The table lists the minimum direct gaps of 6 crystals that contain oxygen, which I calculated with revPBE in Elk 10.4.9. The geometries used here had been relaxed with PBE+D3(BJ) in advance. Unlike the other columns, the mean atomic mass follows directly from the formula.

```
crystal            minimum direct gap (eV)  mean atomic mass (u)
ZnSnO2 (P4mm)                        1.836                  54.0
MgSnO2 (P4mm)                        2.012                  43.8
ZnO (P6_3/mmc)                       0.783                  40.7
ZnO (zinc blende)                    0.755                  40.7
ZnO (wurtzite)                       0.864                  40.7
ZnO (P4_2/mnm)                       0.895                  40.7
```

Most crystals with a larger minimum direct gap also have a higher mean atomic mass. Compared with ZnSnO2, MgSnO2 has a larger minimum direct gap (2.012 eV against 1.836 eV) and still a mean atomic mass that is lower (43.8 u against 54.0 u). Of all entries, MgSnO2 shows the largest minimum direct gap, at 2.012 eV, while the smallest minimum direct gap belongs to ZnO (zinc blende), at 0.755 eV.